**A table of band gap and minimum optical phonon frequency for crystals that contain oxygen**

All values in the table are calculated results: the band gap and minimum optical phonon frequency of 12 crystals that contain oxygen, obtained with r2SCAN in the unnamed code.

```
crystal,structure,band gap (eV),min. optical phonon at Γ (cm⁻¹)
ScGa3O6,R3,4.126,165
OsO2,rutile,0.000,162
Y2O3,R3m,3.615,107
TiSn3O8,Immm,2.471,105
HfSiGe2O8,Pmmm,2.221,86
HfTiGe2O8,Immm,2.015,80
AlCdNO,Pmc2_1,1.156,70
Li2YInO4,I-4m2,3.237,42
InCu7O4,C2/m,0.508,34
SrTi2PbO6,Amm2,2.692,28
TiSiO4,P-6m2,4.375,-38
Mn3PO7,R3m,0.000,-90
```

For these crystals, the minimum optical phonon frequency does not follow the band gap in any obvious way.

Negative entries in this phonon table are imaginary frequencies written with a minus sign. They show that the structure isn't stable as it is.